Listed below are the volume per atom, shear modulus and maximum zone-centre phonon frequency without LO shift of 15 crystals of space group Imm2, as calculated with MACE-MPA-0 in MACE. Whether all of these crystals can be made is not shown by calculations of this kind, and several exist only on paper.

```
crystal     volume per atom (Å³)  shear modulus (GPa)  max. phonon at Γ, no LO shift (cm⁻¹)
Zr2Si3O10                   28.1                 14.9                                  1025
Hf2SeS3                     24.1                 24.2                                   321
In3SbPN                     25.1                 20.1                                   383
SrGe6N8                     14.1                 47.5                                   771
TiMo3N2                     12.1                 90.9                                   512
Ta2NbN3                     11.4                102.8                                   550
TiTaWC3                     10.6                193.8                                   638
Mg2SiH2O5                   12.0                 26.7                                  3595
MnCrTe2                     23.4                 22.2                                   179
GaIn4AsP4                   26.0                 28.3                                   328
HfTaWC3                     11.3                198.7                                   628
Ga2B3P5                     14.6                 53.9                                   488
Mg2Zn2CdS5                  22.5                 22.4                                   370
HfPtSe2S2                   22.9                 15.3                                   327
Hf2Ti3C2N3                  10.7                179.4                                   615
```

Values of the volume per atom range from 10.6 Å³ for TiTaWC3 to 28.1 Å³ for Zr2Si3O10. In most cases, the shear modulus is lower where the volume per atom is larger. One deviation is seen for GaIn4AsP4 compared with HfPtSe2S2: the volume per atom is larger for GaIn4AsP4 (26.0 Å³) than for HfPtSe2S2 (22.9 Å³), whereas the shear modulus of GaIn4AsP4 (28.3 GPa) is higher than that of HfPtSe2S2 (15.3 GPa).